We calculated the mean nearest-neighbour distance and bulk modulus of 13 crystals of space group P31m with PET-OMat-S, using UPET. The table collects the results. The mean atomic mass is read off the formula. It is not an output of the calculations.

| crystal | mean atomic mass (u) | mean nearest-neighbour distance (Å) | bulk modulus (GPa) |
|---|---|---|---|
| AlGa2B3N6 | 23.57 | 1.66 | 231.9 |
| B6As2PN3 | 23.97 | 1.72 | 187.2 |
| Al6AsN5 | 25.57 | 1.95 | 154.7 |
| Sc2AlIn3N6 | 45.45 | 2.04 | 136.4 |
| MgCd3Co2O6 | 47.95 | 2.04 | 103.2 |
| MgCd3Cu2O6 | 48.72 | 2.04 | 96.6 |
| AlGa2In3N6 | 49.58 | 1.99 | 138.8 |
| TaNb2Cr3N6 | 50.57 | 1.95 | 195.9 |
| AlIn5N6 | 57.09 | 2.06 | 130.6 |
| AlGa2In3P6 | 58.06 | 2.43 | 66.7 |
| GaIn5P6 | 69.14 | 2.50 | 60.0 |
| AlGa2In3As6 | 80.03 | 2.54 | 51.5 |
| AlGa2In3Sb3As3 | 91.74 | 2.65 | 43.0 |

Crystals with a higher bulk modulus mostly have a smaller mean nearest-neighbour distance. MgCd3Cu2O6 and AlIn5N6 are one counterexample. The bulk modulus of AlIn5N6 (130.6 GPa) is higher than that of MgCd3Cu2O6 (96.6 GPa), but the mean nearest-neighbour distance of AlIn5N6 (2.06 Å) is larger than that of MgCd3Cu2O6 (2.04 Å). Averaged over the 7 crystals that contain nitrogen, the bulk modulus is 167.9 GPa. Over the remaining ones it is 70.2 GPa.